VASP 6.6.1 calculations at the PBEsol level provide the Grüneisen parameter, bulk modulus and longitudinal speed of sound listed here for 9 crystals of three elements.

| crystal | structure | Grüneisen parameter at 300 K | bulk modulus (GPa) | longitudinal speed of sound (km/s) |
|---|---|---|---|---|
| CaCd3O4 | Pm-3m | 1.9 | 136.7 | 5.550 |
| Be2AlRh3 | P-3m1 | 1.8 | 220.5 | 6.613 |
| BaZn2P2 | I4/mmm | 1.6 | 62.3 | 4.490 |
| YScCu2 | Heusler | 1.6 | 85.7 | 4.688 |
| Y3ScSb4 | Pm-3m | 1.5 | 66.1 | 4.409 |
| SrBi2O6 | P-31m | 0.7 | 79.8 | 4.291 |
| GaIn3P4 | P-4m2 | 0.6 | 70.4 | 5.039 |
| ZnHgS2 | R3m | 0.6 | 66.6 | 3.954 |
| Cd4Te3Se | Cm | 0.4 | 43.4 | 3.261 |

The table shows a tendency for a higher longitudinal speed of sound to go along with a larger Grüneisen parameter. Against the tendency, GaIn3P4 has a higher longitudinal speed of sound than Y3ScSb4 (5.039 km/s against 4.409 km/s) and still a Grüneisen parameter that is smaller, 0.6 against 1.5. With 6.613 km/s, Be2AlRh3 has the highest longitudinal speed of sound listed, while Cd4Te3Se has the lowest at 3.261 km/s.